### Tellurium vacancies and their calculated maximum shift of a host atom and outward shift of the neighbours

The maximum shift of a host atom and outward shift of the neighbours of 8 tellurium vacancies, calculated at the MACE-MPA-0 level with MACE, are listed in the table.

| crystal | crystal structure | defect | max. shift of a host atom (Å) | mean outward shift of neighbours (Å) |
|---|---|---|---|---|
| PbTe | rock salt | Te vacancy, cell of 31 atoms | 0.08 | 0.077 |
| Sb4Te3Se3 | – | Te vacancy (site 1 of 3), sheet, cell of 19 atoms | 0.24 | −0.011 |
| Sb2Te3 | Immm | Te vacancy (site 1 of 4), cell of 29 atoms | 1.69 | −0.743 |
| Sn3PbTe4 | Pm-3m | Te vacancy (next to 2 Pb and 4 Sn), cell of 31 atoms | 0.07 | 0.054 |
| BiSb3Te6 | – | Te vacancy (site 5 of 6), sheet, cell of 19 atoms | 0.19 | −0.007 |
| GeSb4Te7 | P-3m1 | Te vacancy (site 3 of 4), cell of 35 atoms | 0.18 | 0.069 |
| MgTe | wurtzite | Te vacancy, cell of 35 atoms | 0.61 | −0.606 |
| BeGeTeC | I2_12_12_1 | Te vacancy, +3% biaxial strain in the (010) plane, cell of 31 atoms | 0.33 | −0.100 |

The largest maximum shift of a host atom is found for the Te vacancy in Sb2Te3 (1.69 Å), the smallest for the Te vacancy in Sn3PbTe4 (0.07 Å). A larger maximum shift of a host atom is generally accompanied by a smaller outward shift of the neighbours, although the trend is not strict. An exception is provided by the Te vacancy in PbTe and the Te vacancy in Sn3PbTe4: the Te vacancy in PbTe has the larger maximum shift of a host atom (0.08 Å against 0.07 Å), yet its outward shift of the neighbours is larger (0.077 Å against 0.054 Å).